## Computed data for point defects in crystals that contain carbon: defect formation energy, density of states near the Fermi level and maximum shift of a host atom

We calculated the defect formation energy, density of states near the Fermi level and maximum shift of a host atom of 7 point defects in crystals that contain carbon with PBE in VASP. The table collects the results.

| crystal | crystal structure | defect | defect formation energy (eV) | DOS within 0.4 eV of the Fermi level (states/eV per atom) | max. shift of a host atom (Å) |
|---|---|---|---|---|---|
| Ta3NbC4 | P-6m2 | Nb vacancy, cell of 31 atoms | 4.2 | 0.313 | 0.1 |
| HfTiC2 | R-3m | Ti-on-Hf antisite, cell of 28 atoms | 0.3 | 0.164 | 0.0 |
| Hf2TiCN2 | Imm2 | C-on-N antisite (site 2 of 2), cell of 30 atoms | 1.6 | 0.294 | 0.0 |
| NbC | rock salt | C interstitial, cell of 33 atoms | 6.0 | 0.350 | 0.5 |
| Ga2CO | P3m1 | O vacancy, cell of 35 atoms | 4.3 | 0.179 | 0.1 |
| Si2GeC | R3m | C-on-Ge antisite, +0.5% biaxial strain in the (0001) plane, cell of 28 atoms | -0.8 | 0.172 | 0.3 |
| Zr4C3N | R-3m | O interstitial, cell of 33 atoms | 0.9 | 0.198 | 0.2 |

A higher defect formation energy mostly goes with a higher density of states near the Fermi level. Compared with the C-on-N antisite in Hf2TiCN2, the O vacancy in Ga2CO has the higher defect formation energy (4.3 eV against 1.6 eV), yet its density of states near the Fermi level is lower, at 0.179 states/eV per atom against 0.294 states/eV per atom. Of all entries, the C interstitial in NbC has the highest density of states near the Fermi level and the Ti-on-Hf antisite in HfTiC2 the lowest density of states near the Fermi level, with 0.350 states/eV per atom and 0.164 states/eV per atom. Defect energies are for neutral defects, with atoms exchanged with the pure elements.